**Crystals that contain nickel: calculated net spin moment per atom and degree of spin polarisation near the Fermi level**

Using vdW-DF-C09 in SIESTA, we computed the net spin moment per atom and degree of spin polarisation near the Fermi level of 14 crystals that contain nickel. The table summarizes what came out. Keep in mind that the geometries come from an earlier relaxation with PBE. Do not count the mean atomic mass among the computed results. It is fixed by the formula.

<table>
<tr><th>crystal</th><th>net moment per atom (μB)</th><th>degree of spin polarisation (%)</th><th>mean atomic mass (u)</th></tr>
<tr><td>Ni5Pd3 (I4/mmm)</td><td>0.570</td><td>79.4</td><td>76.59</td></tr>
<tr><td>FeNiAu2 (P4/mmm)</td><td>0.930</td><td>75.4</td><td>127.12</td></tr>
<tr><td>FeNi5 (P-3m1)</td><td>0.952</td><td>73.8</td><td>58.22</td></tr>
<tr><td>CoNiPd (I4mm)</td><td>0.919</td><td>69.6</td><td>74.68</td></tr>
<tr><td>NiPt (R-3m)</td><td>0.508</td><td>66.9</td><td>126.89</td></tr>
<tr><td>AlCoNi (half-Heusler)</td><td>0.351</td><td>65.8</td><td>48.20</td></tr>
<tr><td>FeNi (C2/m)</td><td>1.630</td><td>61.7</td><td>57.27</td></tr>
<tr><td>Fe2Co2Ni (C2/m)</td><td>1.814</td><td>61.3</td><td>57.65</td></tr>
<tr><td>FeNi (R-3m)</td><td>1.612</td><td>59.9</td><td>57.27</td></tr>
<tr><td>FeNi3 (Cu3Au type)</td><td>1.191</td><td>59.5</td><td>57.98</td></tr>
<tr><td>FeNiPt2 (P4/mmm)</td><td>1.187</td><td>53.2</td><td>126.17</td></tr>
<tr><td>FeNi (P4/mmm)</td><td>1.638</td><td>44.5</td><td>57.27</td></tr>
<tr><td>CoNi2Ir3Si3 (P3m1)</td><td>0.291</td><td>16.3</td><td>93.03</td></tr>
<tr><td>FeNiIr2 (P4/mmm)</td><td>0.841</td><td>15.9</td><td>124.74</td></tr>
</table>

The net spin moment per atom and the degree of spin polarisation near the Fermi level of these crystals do not follow each other in any clear way. Of the crystals listed, Ni5Pd3 has the highest degree of spin polarisation near the Fermi level (79.4 %) and FeNiIr2 has the lowest degree of spin polarisation near the Fermi level (15.9 %).